# Computed lattice parameter a, density and band gap across crystals with the rock-salt structure

Calculated with r2SCAN+D3(BJ)-ATM in the unnamed plane-wave code, the lattice parameter a, density and band gap of 21 crystals with the rock-salt structure are collected in the table below.

\begin{tabular}{lrrr}
\hline
crystal & a (Å) & density (g/cm³) & band gap (eV) \\
\hline
MgO & 4.191 & 3.6 & 5.79 \\
TiN & 4.223 & 5.5 & 0.00 \\
ZnO & 4.258 & 7.0 & 1.60 \\
TaC & 4.454 & 14.5 & 0.00 \\
ScN & 4.487 & 4.3 & 0.31 \\
HfN & 4.517 & 13.9 & 0.00 \\
NaF & 4.572 & 2.9 & 7.37 \\
YbO & 4.757 & 11.7 & 0.00 \\
CaO & 4.779 & 3.4 & 4.20 \\
SrO & 5.144 & 5.1 & 3.80 \\
MgS & 5.178 & 2.7 & 3.50 \\
KF & 5.292 & 2.6 & 6.99 \\
MgSe & 5.444 & 4.3 & 2.51 \\
NaCl & 5.568 & 2.2 & 6.06 \\
SiSn & 5.590 & 5.6 & 0.00 \\
HgSe & 5.712 & 10.0 & 0.00 \\
YbSe & 5.792 & 8.6 & 0.00 \\
InSe & 5.834 & 6.5 & 0.00 \\
CaSe & 5.903 & 3.8 & 2.48 \\
MgTe & 5.916 & 4.9 & 1.01 \\
CaTe & 6.343 & 4.4 & 1.91 \\
\hline
\end{tabular}

Down the group, the band gap falls without a break: MgO 5.79 eV, CaO 4.20 eV, SrO 3.80 eV. Crystals with a higher density mostly have a smaller band gap. The tendency fails for SrO and ScN. Although SrO has the higher density, 5.1 g/cm³ against 4.3 g/cm³, its band gap of 3.80 eV is larger than the 0.31 eV of ScN.